### Crystals with the Heusler structure that contain palladium: calculated lattice parameter a and elastic constant C11

We calculated the lattice parameter a and elastic constant C11 of 9 crystals with the Heusler structure that contain palladium with MACE-MPA-0, using MACE 0.3.16, and collect the results in the table below.

\begin{tabular}{lrr}
\hline
crystal & a (Å) & C11 (GPa) \\
\hline
LiPdSn2 & 6.81 & 83.7 \\
Au2PdSn & 6.68 & 91.3 \\
AuPd2Sn & 6.53 & 111.4 \\
AgPd2Sn & 6.51 & 113.6 \\
Ga2AuPd & 6.41 & 95.1 \\
Zn2AuPd & 6.25 & 121.9 \\
FePd2Pt & 6.24 & 142.8 \\
FePd2Ir & 6.21 & 120.0 \\
Ni2PdSn & 6.09 & 155.9 \\
\hline
\end{tabular}

The elastic constant C11 ranges from 83.7 GPa for LiPdSn2 to 155.9 GPa for Ni2PdSn. For the majority of entries, a crystal whose elastic constant C11 is higher than that of another has a smaller lattice parameter a. For AuPd2Sn and Ga2AuPd the trend is reversed: AuPd2Sn has the higher elastic constant C11 of the two (111.4 GPa against 95.1 GPa), while its lattice parameter a is larger (6.53 Å against 6.41 Å).